Calculated Debye temperature, elastic constant C33 and shear modulus of crystals of space group P3m1

This page collects calculated Debye temperature, elastic constant C33 and shear modulus for 10 crystals of space group P3m1. The calculations used PET-OMat-S as implemented in UPET 0.3.1.

```
crystal      elastic Debye temperature (K)  C33 (GPa)  shear modulus (GPa)
NiRhRu                                 474      447.0               126.37
TiCo8Mo3                               472      312.9                98.65
Pt2RhIr                                279      386.2                79.83
Co5Ni4Ag                               419      316.0                73.85
CuAuPd2                                246      237.2                42.42
Ga3InP4                                370      157.1                41.53
In6AsP5                                279      114.8                30.03
ZnCdSeS                                237      104.6                20.77
BeCd5Te4Se2                            176       75.8                14.99
Mg2ZnTe2S                              203       80.3                13.29
```

Of all entries, NiRhRu reaches the highest Debye temperature with 474 K, while BeCd5Te4Se2 stays at 176 K, the lowest value listed. Crystals with a higher shear modulus mostly have a higher Debye temperature as well. Compare Pt2RhIr and Ga3InP4: the shear modulus of Pt2RhIr is higher (79.83 GPa against 41.53 GPa), while its Debye temperature of 279 K is lower than the 370 K of Ga3InP4.